Listed are 11 crystals that contain oxygen and their formation energy, minimum optical phonon frequency and mean nearest-neighbour distance. The calculations used MACE-MPA-0 and were carried out in MACE 0.3.16.

| crystal | structure | formation energy (eV/atom) | min. optical phonon at Γ (cm⁻¹) | mean nearest-neighbour distance (Å) |
|---|---|---|---|---|
| Lu2YSc3O9 | P3m1 | -3.633 | 58 | 2.181 |
| La3YCl4O4 | I4mm | -3.290 | 49 | 2.588 |
| BaCaTi2O6 | Cmcm | -3.216 | -169 | 2.118 |
| Ca2HfNbO6 | P4/mmm | -3.089 | -155 | 2.193 |
| Ba2ZrSnO6 | Fm-3m | -2.881 | 42 | 2.278 |
| KNbO3 | P4mm | -2.601 | -96 | 2.116 |
| Ti2SnPb3O9 | Pm | -2.161 | 40 | 2.026 |
| NbSnPb2O6 | I4/m | -1.799 | -86 | 2.180 |
| ScSb5O12 | R-3m | -1.741 | -169 | 2.022 |
| ScZnAuO4 | R3m | -1.655 | -134 | 2.071 |
| NbRu2PbO6 | P4/mmm | -0.962 | -280 | 2.093 |

Crystals with a higher formation energy tend to have a smaller mean nearest-neighbour distance. Not every crystal fits. Ba2ZrSnO6 has the higher formation energy (-2.881 eV/atom, against -3.633 eV/atom for Lu2YSc3O9) but the larger mean nearest-neighbour distance (2.278 Å, against 2.181 Å). Likewise, NbSnPb2O6 has a higher formation energy than KNbO3 (-1.799 eV/atom against -2.601 eV/atom), while its mean nearest-neighbour distance is larger (2.180 Å against 2.116 Å). A negative frequency in this table stands for an imaginary one. It means the structure is not stable in this form.